## Calculated minimum direct gaps of crystals of space group R-3m

VASP calculations with HSE03 give the minimum direct gaps listed here for 6 crystals of space group R-3m. Before these calculations, each structure was relaxed with PBE+D3(BJ). Unlike the other columns, mean atomic mass needs no calculation beyond the formula.

| crystal | minimum direct gap (eV) | mean atomic mass (u) |
|---|---|---|
| CdI2 | 2.89 | 122 |
| Bi2S3 | 0.94 | 103 |
| CdCl2 | 4.80 | 61 |
| CdBr2 | 3.91 | 91 |
| HfIN | 2.82 | 106 |
| Bi2Te3 | 0.45 | 160 |

Crystals with a larger minimum direct gap mostly have a lower mean atomic mass. Compare CdI2 and Bi2S3: the minimum direct gap is larger for CdI2 (2.89 eV, against 0.94 eV), but the mean atomic mass is higher (122 u, against 103 u).